Results for point defects in crystals that contain selenium: outward shift of the neighbours, maximum shift of a host atom and defect formation energy

For 13 point defects in crystals that contain selenium, we calculated the outward shift of the neighbours, maximum shift of a host atom and defect formation energy with PET-MAD-S 1.6+D3(BJ), using UPET. The results are collected in the table.

| crystal | crystal structure | defect | mean outward shift of neighbours (Å) | max. shift of a host atom (Å) | defect formation energy (eV) |
|---|---|---|---|---|---|
| BaCu2Se2 | I4/mmm | Se vacancy, cell of 24 atoms | -0.30 | 0.30 | 3.2 |
| Ga4Se3S | P3m1 | S vacancy, cell of 31 atoms | -0.18 | 0.18 | 3.8 |
| Bi4Se3 | R-3m | Se vacancy (3-fold site), +0.8% biaxial strain in the (0001) plane, cell of 27 atoms | -0.17 | 0.17 | 1.1 |
| BiSb3Te5Se | R3m | Se-on-Te antisite (site 4 of 5), cell of 30 atoms | -0.06 | 0.06 | -0.1 |
| GaInTeSe | – | Se-on-Te antisite, sheet, cell of 36 atoms | -0.02 | 0.04 | -0.7 |
| Sn3SeS5 | P3m1 | Se-on-S antisite (site 5 of 5), cell of 36 atoms | 0.02 | 0.05 | 0.3 |
| ZrHf3Se2S6 | Cm | Se-on-S antisite (site 4 of 6), cell of 24 atoms | 0.03 | 0.04 | 0.5 |
| GeSn3Se8 | P2/m | Se vacancy (site 1 of 4), cell of 23 atoms | 0.03 | 0.60 | 1.7 |
| Mo4Se3S5 | Pm | Se-on-S antisite (site 1 of 5), cell of 24 atoms | 0.03 | 0.04 | 0.5 |
| Al2SeS | P-6m2 | Se-on-S antisite, cell of 32 atoms | 0.04 | 0.04 | 0.5 |
| GaCuSe2 | I-42d | Se vacancy, cell of 31 atoms | 0.04 | 0.61 | 2.9 |
| Sb2Se3 | Pnma | Se-on-Sb antisite (5-fold site), cell of 40 atoms | 0.08 | 0.25 | 0.9 |
| GeSn2Se6 | P-31m | Se vacancy, cell of 26 atoms | 0.29 | 0.29 | 1.1 |

Of all crystals in the table, the Se vacancy in GeSn2Se6 has the largest outward shift of the neighbours (0.29 Å), and the Se vacancy in BaCu2Se2 has the smallest outward shift of the neighbours (-0.30 Å). The outward shift of the neighbours and the defect formation energy vary here without any evident relation to each other. All defects here carry no charge. Their energies refer to atoms exchanged with the pure elements.